## Calculated values for films that contain silver: electron affinity, ionisation energy and minimum direct gap

Here we turn to 8 films that contain silver. Their electron affinity, ionisation energy and minimum direct gap, as listed in the table, come from calculations with r2SCAN+rVV10 performed in VASP. The structures used here are those obtained from a preceding relaxation with PBEsol.

| crystal | crystal structure | film | electron affinity (eV) | ionisation energy (eV) | minimum direct gap (eV) |
|---|---|---|---|---|---|
| KAgCl2(001) | – | 11 Å, K at the surface | 1.1 | 3.14 | 3.65 |
| NaAgCl2(001) | – | 11 Å, Na at the surface | 2.5 | 4.83 | 3.71 |
| LiAgCl2(001) | – | 11 Å, Li at the surface | 2.9 | 5.50 | 3.89 |
| GaAgSeS(010) | Cc | 4.1 Å | 3.6 | 6.33 | 2.91 |
| AgBiS2(11-20) | R-3m | 8.0 Å | 3.8 | 4.83 | 1.05 |
| Li3Ag2I5(001) | – | 15 Å, Ag at the surface | 3.9 | 5.19 | 3.06 |
| AgCl(110) | rock salt | 15.4 Å | 4.3 | 5.70 | 1.40 |
| YAgTe2(100) | P-42_1m | 17.3 Å | 4.6 | 5.52 | 0.92 |

No crystal in the table exceeds YAgTe2(100) in electron affinity (4.6 eV), and none falls below KAgCl2(001) (1.1 eV). The table shows a general tendency for the electron affinity to decrease with increasing minimum direct gap, even if individual crystals depart from it. The tendency is not without exceptions. Thus LiAgCl2(001) has a larger minimum direct gap than KAgCl2(001) (3.89 eV against 3.65 eV), yet its electron affinity is larger: 2.9 eV compared with 1.1 eV. Averaged over the 4 crystals that contain chlorine, the electron affinity is 2.7 eV, whereas the others average 4.0 eV.